# Overview of band gap and formation energy in crystals of space group C2/c

The following 13 crystals of space group C2/c were calculated with PBE in the unnamed plane-wave code. The table gives their band gap and formation energy.

| crystal | band gap (eV) | formation energy (eV/atom) |
|---|---|---|
| AgAuAs2O6 | 1.7 | -0.76 |
| NaBiO2 | 1.2 | -1.35 |
| NaLiAg2O2 | 1.1 | -0.85 |
| YScGaN3 | 1.0 | -1.07 |
| Zr2PtSnS8 | 0.7 | -0.90 |
| FeHO2 | 0.4 | -1.11 |
| Cr2F5 | 0.3 | -2.46 |
| Cr2Cl5 | 0.3 | -0.97 |
| Cr2Br5 | 0.2 | -0.67 |
| Li2PdO2 | 0.0 | -1.07 |
| Sr2Ca | 0.0 | 0.01 |
| Li2WO3 | 0.0 | -1.96 |
| Ru2O3 | 0.0 | -0.74 |

Sr2Ca shows the highest formation energy in the table (0.01 eV/atom). The lowest formation energy belongs to Cr2F5 (-2.46 eV/atom). No consistent trend links the formation energy to the band gap across these crystals. Replacing one element by the next heavier one in its group raises the formation energy at every step: Cr2F5 -2.46 eV/atom, Cr2Cl5 -0.97 eV/atom, Cr2Br5 -0.67 eV/atom.